## Surface energy, density of states near the Fermi level and work function for a set of films that contain iridium

Below are the surface energy, density of states near the Fermi level and work function of 8 films that contain iridium. They come from PBEsol calculations in VASP.

| crystal | crystal structure | film | surface energy (J/m²) | DOS within 0.2 eV of the Fermi level (states/eV per atom) | work function (eV) |
|---|---|---|---|---|---|
| IrWO4(100) | P-42_1m | 4.6 Å | 1.4 | 0.78 | 5.333 |
| IrW(100) | Pmma | 8.9 Å | 3.0 | 0.80 | 5.140 |
| Co3IrRu(110) | I4mm | 3.7 Å | 3.0 | 1.53 | 5.059 |
| Pd2RhIr(010) | C2/m | 6.8 Å | 2.5 | 1.84 | 4.856 |
| Al2CuIr(110) | P4/mmm | 8.4 Å | 1.6 | 0.42 | 4.851 |
| ScIr3(111) | Cu3Au type | 9.0 Å | 2.3 | 1.01 | 4.651 |
| CuIr(11-20) | R-3m | 4.0 Å | 2.7 | 1.15 | 4.531 |
| Al3Ir(010) | C2/m | 5.8 Å | 1.7 | 0.45 | 4.340 |

A trend links the two properties. When the surface energy is higher, the density of states near the Fermi level is usually higher as well. An exception is IrW(100). Its surface energy of 3.0 J/m² is higher than the 2.5 J/m² of Pd2RhIr(010). Its density of states near the Fermi level of 0.80 states/eV per atom is lower than the 1.84 states/eV per atom of Pd2RhIr(010).